The following table gives the formation energy and minimum direct gap of 10 crystals that contain gallium, as calculated with PBEsol in VASP. The column for the mean atomic mass was determined by the formula of each compound, not by the calculations.

| crystal | formation energy (eV/atom) | minimum direct gap (eV) | mean atomic mass (u) |
|---|---|---|---|
| CaGaInTe4 (I-4) | -0.592 | 0.764 | 105.00 |
| Ga3As2P (Cc) | -0.341 | 0.875 | 65.00 |
| Ga8As5P3 (R3m) | -0.338 | 0.764 | 64.08 |
| Ga2InP3 (I-4m2) | -0.317 | 1.149 | 57.86 |
| Y4Sc2GaInN8 (Cm) | -1.384 | 0.838 | 46.38 |
| ScGa3Cu4O8 (P-3m1) | -1.644 | 1.495 | 39.77 |
| Rb4VGaF12 (P-3m1) | -2.836 | 1.203 | 38.36 |
| AlGa2N3 (R3) | -0.920 | 2.569 | 34.74 |
| ScAl3Ga2N6 (C2/m) | -1.068 | 2.948 | 29.12 |
| Al2GaN3 (Immm) | -0.981 | 2.802 | 27.62 |

A tendency was apparent for the mean atomic mass to be lower in crystals whose minimum direct gap was larger. An exception to this tendency was Ga3As2P: its minimum direct gap was larger than that of Ga8As5P3 (0.875 eV against 0.764 eV), yet its mean atomic mass was higher (65.00 u against 64.08 u). The 3 crystals that contain aluminium had a mean minimum direct gap of 2.773 eV, against 1.013 eV for the others. These results did not settle which of the crystals could actually be made. Some of them were purely hypothetical.